Films that contain copper: mean nearest-neighbour distance and maximum atomic spin moment

This file covers 12 films that contain copper. Their mean nearest-neighbour distance and maximum atomic spin moment are results of calculations with PBEsol in VASP, not measured values.

```
crystal,crystal structure,film,mean nearest-neighbour distance (Å),max. spin moment of an atom (μB)
MgCuO2(100),Pmn2_1,9.9 Å,1.905,0.6
Cu3SO2(101),–,"8 Å, S at the surface",1.942,0.3
TiCoCu(001),–,"9 Å, Co at the surface",2.353,0.6
NiCu(11-20),WC type,3.7 Å,2.363,0.6
CoNiCu(11-20),P3m1,6.2 Å,2.367,1.8
CoNiCu2(110),Pmmm,8.1 Å,2.387,1.7
CoCu(0001),–,"8 Å, Cu at the surface",2.413,1.6
Co2Cu3(001),Immm,6.3 Å,2.426,1.8
CoNi2Cu2Ru(100),–,"12 Å, Ru at the surface",2.427,1.7
Co3Ni2Cu3(111),–,"8 Å, Co at the surface",2.448,1.7
MnAl2Cu(110),P4/mmm,4.0 Å,2.507,3.0
FeCu(111),–,"8 Å, Fe at the surface",2.522,2.6
```

- The mean nearest-neighbour distance ranges from 1.905 Å for MgCuO2(100) to 2.522 Å for FeCu(111).
- As a tendency, the maximum atomic spin moment is larger for crystals whose mean nearest-neighbour distance is larger.
- CoNi2Cu2Ru(100) and CoNiCu(11-20) run against the tendency: with a mean nearest-neighbour distance of 2.427 Å against 2.367 Å, CoNi2Cu2Ru(100) has the larger mean nearest-neighbour distance, whereas its maximum atomic spin moment, 1.7 μB against 1.8 μB, is smaller.
- NiCu(11-20) and CoNiCu2(110) differ little in the mean nearest-neighbour distance, at 2.363 Å and 2.387 Å, but their maximum atomic spin moment, 0.6 μB and 1.7 μB, is distinctly different.